**Point defects in crystals that contain niobium: outward shift of the neighbours, maximum shift of a host atom and defect formation energy**

The table lists 6 point defects in crystals that contain niobium with their outward shift of the neighbours, maximum shift of a host atom and defect formation energy. All values were calculated with PBEsol in the unnamed code.

| crystal | crystal structure | defect | mean outward shift of neighbours (Å) | max. shift of a host atom (Å) | defect formation energy (eV) |
|---|---|---|---|---|---|
| NbWMo | P3m1 | Mo-on-Nb antisite, cell of 27 atoms | -0.019 | 0.02 | 0.12 |
| CaNbPd6 | P4/mmm | Pd vacancy (next to 4 Nb and 8 Pd), cell of 31 atoms | -0.060 | 0.09 | 2.07 |
| NbMoN2 | P-6m2 | Nb vacancy, cell of 47 atoms | 0.070 | 0.07 | 0.69 |
| NbN | WC type | Nb vacancy, cell of 35 atoms | 0.113 | 0.16 | 3.77 |
| Ta5NbN6 | Pm | Nb-on-Ta antisite (site 4 of 5), cell of 24 atoms | 0.011 | 0.01 | 0.04 |
| TiTa2Nb2N5 | I4/mmm | N vacancy (next to 1 Nb, 4 Ta and 1 Ti), cell of 49 atoms | -0.109 | 0.13 | 1.14 |

In most cases, a crystal with a higher defect formation energy also has a larger maximum shift of a host atom. This is a tendency, not a law. The N vacancy in TiTa2Nb2N5 and the Pd vacancy in CaNbPd6 are a counterexample. With 2.07 eV against 1.14 eV, the Pd vacancy in CaNbPd6 has the higher defect formation energy. But its maximum shift of a host atom is smaller: 0.09 Å, against 0.13 Å for the N vacancy in TiTa2Nb2N5. The Nb vacancy in NbN has the largest maximum shift of a host atom in the table, 0.16 Å. The Nb-on-Ta antisite in Ta5NbN6 has the smallest, 0.01 Å.

The defect energies refer to neutral defects. Atoms that are added or removed come from or go to the pure elements.